The degree of spin polarisation near the Fermi level and density of states near the Fermi level shown below were computed for 6 crystals that contain vanadium using PBEsol+U in VASP 6.6.1. The geometries were taken from an earlier relaxation with PBE. Note that the mean atomic mass is determined by the composition, not by the calculations.

| crystal | degree of spin polarisation (%) | mean atomic mass (u) | DOS within 0.2 eV of the Fermi level (states/eV per atom) |
|---|---|---|---|
| VMnB2O6 (R-3) | 100.00 | 22.35 | 0.326 |
| TiVO4 (I-4m2) | 100.00 | 27.13 | 0.514 |
| VO2 (P4_2/mnm) | 100.00 | 27.65 | 0.548 |
| TiV3O6 (R3m) | 98.39 | 29.67 | 0.388 |
| VNCl (Cmmm) | 95.80 | 33.47 | 0.072 |
| NbVO4 (Cmmm) | 66.32 | 34.64 | 0.131 |

Crystals with a higher mean atomic mass tend to have a lower degree of spin polarisation near the Fermi level.